Calculated values of effective hole mass and band gap across crystals of four elements

For 13 crystals of four elements, the table reports the effective hole mass and band gap. All entries come from SCAN calculations that we run in VASP 6.6.1. The geometries stem from an earlier relaxation at the HSE06 level.

```
crystal               hole mass (mₑ)  band gap (eV)
CdSnPb2Se4 (R3m)               0.238           0.49
AlGaAg2S4 (P222_1)             0.739           1.91
AlGaAg2S4 (I-4)                0.756           1.95
BaTiAl2O6 (R32)                1.034           1.99
CsRb3Pb4Br12 (Im-3m)           0.175           1.99
CsRbPb2Br6 (P4/mmm)            0.176           1.99
Cs3RbPb4Br12 (Im-3m)           0.177           2.00
ScAlGa2O6 (C2/m)               1.178           2.41
Zr2TiSiO8 (Cmm2)               2.332           2.69
BaZrAl2O6 (R32)                1.058           3.60
Lu2ScAlO6 (C2/m)               1.258           4.42
La2MgSiO6 (R-3)                1.799           4.60
Y2ScAlO6 (C2/m)                1.085           4.85
```

The effective hole mass and the band gap follow a common trend: where the effective hole mass is larger, the band gap is usually larger too. The trend does not hold for Zr2TiSiO8 and Y2ScAlO6. Although the effective hole mass of Zr2TiSiO8 is larger (2.332 mₑ against 1.085 mₑ), its band gap is smaller (2.69 eV against 4.85 eV). The trend also fails for CdSnPb2Se4 relative to CsRb3Pb4Br12. For CdSnPb2Se4 we obtain an effective hole mass of 0.238 mₑ and a band gap of 0.49 eV, and for CsRb3Pb4Br12 the values are 0.175 mₑ and 1.99 eV. Thus CdSnPb2Se4 has the larger effective hole mass but the smaller band gap. For the 4 entries that contain lead, the average effective hole mass comes to 0.192 mₑ, while the remaining entries average 1.249 mₑ. The effective hole mass ranges from 0.175 mₑ for CsRb3Pb4Br12 to 2.332 mₑ for Zr2TiSiO8.